For 10 crystals that contain platinum, formation energy and density were computed with PET-OMat-S, using UPET, and are collected below.

<table>
<tr><th>crystal</th><th>formation energy (eV/atom)</th><th>density (g/cm³)</th></tr>
<tr><td>AgPt7 (Fm-3m)</td><td>-0.01</td><td>19.431</td></tr>
<tr><td>Al3CoNiPt (Amm2)</td><td>-0.71</td><td>8.434</td></tr>
<tr><td>CoNiPt (Imm2)</td><td>-0.08</td><td>13.774</td></tr>
<tr><td>Pt4Si3Ge (P2_1)</td><td>-0.61</td><td>12.354</td></tr>
<tr><td>CuPt3 (P-6m2)</td><td>-0.05</td><td>18.150</td></tr>
<tr><td>Pt3Rh (Cu3Au type)</td><td>-0.01</td><td>18.779</td></tr>
<tr><td>Tl2Pt (I4/mcm)</td><td>-0.07</td><td>14.205</td></tr>
<tr><td>NiPtRu2Si4 (Pm)</td><td>-0.60</td><td>8.623</td></tr>
<tr><td>CoNi5CuPt (I2_12_12_1)</td><td>-0.01</td><td>10.956</td></tr>
<tr><td>CuPt (C2)</td><td>-0.11</td><td>15.430</td></tr>
</table>

On the whole, density and formation energy rise together. Where the density is higher, the formation energy is mostly higher too. Compared with CoNi5CuPt, CuPt has a higher density, 15.430 g/cm³ against 10.956 g/cm³, and nevertheless a lower formation energy, -0.11 eV/atom against -0.01 eV/atom.